Table of outward shift of the neighbours and maximum shift of a host atom for nitrogen vacancies in crystals that contain nitrogen

The table below lists the outward shift of the neighbours and maximum shift of a host atom of 10 nitrogen vacancies in crystals that contain nitrogen, calculated with PET-OMat-S+D3(BJ) in UPET.

```
crystal,crystal structure,defect,mean outward shift of neighbours (Å),max. shift of a host atom (Å)
ScN,rock salt,"N vacancy, cell of 31 atoms",0.073,0.073
YSc2Al3N6,Cm,"N vacancy (site 1 of 6), cell of 23 atoms",0.051,0.084
YScAlN3,P3m1,"N vacancy (next to 3 Sc and 3 Y), cell of 23 atoms",0.036,0.049
Y3ScIn2N6,Pmmm,"N vacancy (next to 4 In and 2 Y), cell of 23 atoms",0.029,0.104
Sc7InN8,C2/m,"N vacancy (site 3 of 3), cell of 31 atoms",0.026,0.334
Sc2GaN3,P-3m1,"N vacancy (next to 3 Ga and 3 Sc), cell of 23 atoms",0.018,0.106
Si3Ge3N8,R3,"N vacancy (next to 3 Si), cell of 27 atoms",0.013,0.123
GaInN2,Pmc2_1,"N vacancy (site 2 of 2), cell of 31 atoms",-0.005,0.211
Al2InN3,Cmc2_1,"N vacancy (next to 3 Al and 1 In), cell of 23 atoms",-0.019,0.198
Si2GeN4,Pm,"N vacancy (site 1 of 8), cell of 27 atoms",-0.051,0.292
```

In terms of outward shift of the neighbours, the N vacancy in ScN comes out on top with 0.073 Å, and the N vacancy in Si2GeN4 at the bottom with -0.051 Å. Where a crystal has a larger outward shift of the neighbours than another, its maximum shift of a host atom is in most cases smaller. A counterexample is given by the N vacancy in Sc7InN8 and the N vacancy in Al2InN3. Although the N vacancy in Sc7InN8 has the larger outward shift of the neighbours (0.026 Å against -0.019 Å), a larger maximum shift of a host atom is obtained for it (0.334 Å against 0.198 Å).